### Computed outward shift of the neighbours and maximum shift of a host atom for zinc vacancies

Calculation setup: Stillinger-Weber, code LAMMPS. The table gives outward shift of the neighbours and maximum shift of a host atom for 10 zinc vacancies.

| crystal | crystal structure | defect | mean outward shift of neighbours (Å) | max. shift of a host atom (Å) |
|---|---|---|---|---|
| ZnHgS2 | P3m1 | Zn vacancy (site 2 of 3), cell of 35 atoms | -0.22 | 0.7 |
| ZnTe | wurtzite | Zn vacancy, cell of 35 atoms | -0.40 | 0.4 |
| Zn3CdHgS5 | R3m | Zn vacancy (site 1 of 3), cell of 29 atoms | -0.33 | 0.4 |
| ZnS | R3m | Zn vacancy (site 1 of 4), cell of 31 atoms | -0.32 | 0.3 |
| Zn5CdS6 | P3m1 | Zn vacancy (site 1 of 5), cell of 35 atoms | -0.33 | 0.3 |
| Zn2SeS | P3m1 | Zn vacancy (next to 1 S and 3 Se), cell of 35 atoms | -0.22 | 0.3 |
| Zn2TeS | P-4m2 | Zn vacancy, cell of 31 atoms | -0.07 | 0.3 |
| Zn4SeS3 | Amm2 | Zn vacancy (next to 2 S and 2 Se), cell of 47 atoms | -0.13 | 0.3 |
| Zn3Cd3SeS5 | P3m1 | Zn vacancy (next to 3 S and 1 Se), cell of 35 atoms | 0.10 | 0.1 |
| ZnCdSeS | P3m1 | Zn vacancy, −1.5% biaxial strain in the (0001) plane, cell of 35 atoms | 0.05 | 0.1 |

Sorting by maximum shift of a host atom roughly reverses the order by outward shift of the neighbours, with a larger maximum shift of a host atom usually meaning a smaller outward shift of the neighbours. Compare the Zn vacancy in ZnHgS2 with the Zn vacancy in Zn5CdS6: maximum shift of a host atom 0.7 Å against 0.3 Å, so the Zn vacancy in ZnHgS2 has the larger maximum shift of a host atom. Its outward shift of the neighbours, -0.22 Å, is still larger than the -0.33 Å of the Zn vacancy in Zn5CdS6. The 4 crystals that contain selenium have a mean outward shift of the neighbours of -0.05 Å, the rest a mean of -0.28 Å.